**Films that contain arsenic: calculated work function and surface energy**

Using Quantum ESPRESSO 7.5 at the PBE level, we calculated the work function and surface energy of 17 films that contain arsenic. The results are tabulated below.

| crystal | crystal structure | film | work function (eV) | surface energy (J/m²) |
|---|---|---|---|---|
| BeSnAs2(11-20) | R3m | 6.0 Å | 5.2 | 0.61 |
| ZnGeAsP(11-20) | R3m | 6.0 Å | 5.2 | 0.50 |
| CoAsP(100) | P2_1 | 15.6 Å | 5.0 | 0.99 |
| CoNiAs2(001) | Pnnm | 7.2 Å | 5.0 | 1.01 |
| NiAs(11-20) | NiAs type | 7.3 Å | 4.9 | 0.89 |
| TiAs(11-20) | P6_3/mmc | 3.7 Å | 4.8 | 0.91 |
| TaNbAsP(100) | Imm2 | 8.4 Å | 4.6 | 2.40 |
| Ni2AsI(11-20) | P-6m2 | 7.5 Å | 4.6 | 0.23 |
| Pd2PbAs2(100) | P4/nmm | 8.8 Å | 4.6 | 0.51 |
| TaSiAs(100) | P4/nmm | 8.8 Å | 4.6 | 1.87 |
| AlGa2As2N(010) | Imm2 | 5.7 Å | 4.5 | 0.61 |
| Nb2AsP(010) | Imm2 | 5.2 Å | 4.4 | 2.47 |
| YMnAs2(100) | P4/nmm | 3.9 Å | 4.1 | 1.09 |
| Ga3AsN2(100) | I-4m2 | 7.0 Å | 4.0 | 0.68 |
| HfGaNi2As(100) | I4mm | 3.8 Å | 3.9 | 1.26 |
| RbRuMoAs2(100) | I-4m2 | 7.8 Å | 3.8 | 1.07 |
| LaAs(001) | rock salt | 12.4 Å | 3.7 | 0.56 |

The 3 crystals that contain gallium have a mean work function of 4.1 eV, compared with 4.6 eV for the rest. Within this set, knowing the work function of a crystal says little about its surface energy.